Point defects in crystals that contain zirconium: density of states near the Fermi level and change in volume per atom

Below are 9 point defects in crystals that contain zirconium. The columns give their density of states near the Fermi level and change in volume per atom. These values come from PBE calculations in the unnamed code.

| crystal | crystal structure | defect | DOS within 0.4 eV of the Fermi level (states/eV per atom) | change in volume (%) |
|---|---|---|---|---|
| ZrHfN2 | P-1 | P-doped, cell of 32 atoms | 0.3 | 3.264 |
| ZrTiPt2Si4 | Pm | 12.5% Au | 0.4 | 1.073 |
| Zr3Hf3Pd2Si8 | Pm | 12.5% Al | 0.4 | 0.800 |
| ZrTi2N3 | I4/mmm | Mn-doped, cell of 30 atoms | 0.4 | 0.347 |
| ZrCuSi2 | P4/nmm | Ge-doped, −1% biaxial strain in the (001) plane, cell of 32 atoms | 0.3 | 0.261 |
| Zr8CN7 | C2/m | O-doped, cell of 32 atoms | 0.3 | 0.098 |
| Zr2CN | P4/mmm | 4.17% Hf | 0.3 | −0.148 |
| ZrOs | CsCl type | 6.25% Co | 0.3 | −0.332 |
| ZrHf3C4 | Pmmm | V-doped, cell of 32 atoms | 0.2 | −1.917 |

Crystals with a higher density of states near the Fermi level mostly have a larger change in volume per atom as well. This is a tendency, not a strict rule. Mn-doped ZrTi2N3 and P-doped ZrHfN2 go against this tendency. Mn-doped ZrTi2N3 has the higher density of states near the Fermi level, 0.4 states/eV per atom against 0.3 states/eV per atom. Yet its change in volume per atom is smaller, 0.347 % against 3.264 %.

Of all crystals here, P-doped ZrHfN2 has the largest change in volume per atom. Its value is 3.264 %. The smallest change in volume per atom is that of V-doped ZrHf3C4, at −1.917 %. Among the crystals here, 3 contain carbon. For these, the change in volume per atom averages −0.656 %. For all others it averages 0.902 %.